For 10 films with (11-20) faces we ran LDA calculations in Quantum ESPRESSO. The table shows the resulting band gap, electron affinity and ionisation energy.

| crystal | crystal structure | film | band gap (eV) | electron affinity (eV) | ionisation energy (eV) |
|---|---|---|---|---|---|
| GaInAsN(11-20) | P3m1 | 7.1 Å | 0.252 | 4.523 | 4.8 |
| InSb(11-20) | wurtzite | 11.4 Å | 0.771 | 4.108 | 4.9 |
| Si2Ge2SnC(11-20) | P3m1 | 3.8 Å | 0.587 | 4.533 | 5.1 |
| Ga2In2As3P(11-20) | R3m | 6.1 Å | 0.260 | 4.976 | 5.2 |
| B2SbAs(11-20) | R3m | 3.5 Å | 0.985 | 4.364 | 5.3 |
| Al2PN(11-20) | P3m1 | 5.2 Å | 1.346 | 4.188 | 5.5 |
| CsICl2(11-20) | R-3m | 9.0 Å | 1.987 | 3.840 | 5.8 |
| Li5Br2Cl3(11-20) | R-3m | 7.2 Å | 4.589 | 2.046 | 6.6 |
| NaCNO(11-20) | R3m | 3.5 Å | 4.940 | 1.915 | 6.9 |
| LiNbO3(11-20) | R3c | 5.1 Å | 3.558 | 3.382 | 6.9 |

Ga2In2As3P(11-20) comes out on top in electron affinity, at 4.976 eV, while NaCNO(11-20) sits at the bottom with 1.915 eV. If you compare pairs of crystals, the one with the larger electron affinity mostly has the smaller band gap. An example that breaks the pattern: Si2Ge2SnC(11-20) (electron affinity 4.533 eV, band gap 0.587 eV) and GaInAsN(11-20) (electron affinity 4.523 eV, band gap 0.252 eV). Although the electron affinity of Si2Ge2SnC(11-20) is larger, its band gap is larger. The 3 crystals that contain arsenic have a mean electron affinity of 4.621 eV. For the others the mean is 3.430 eV.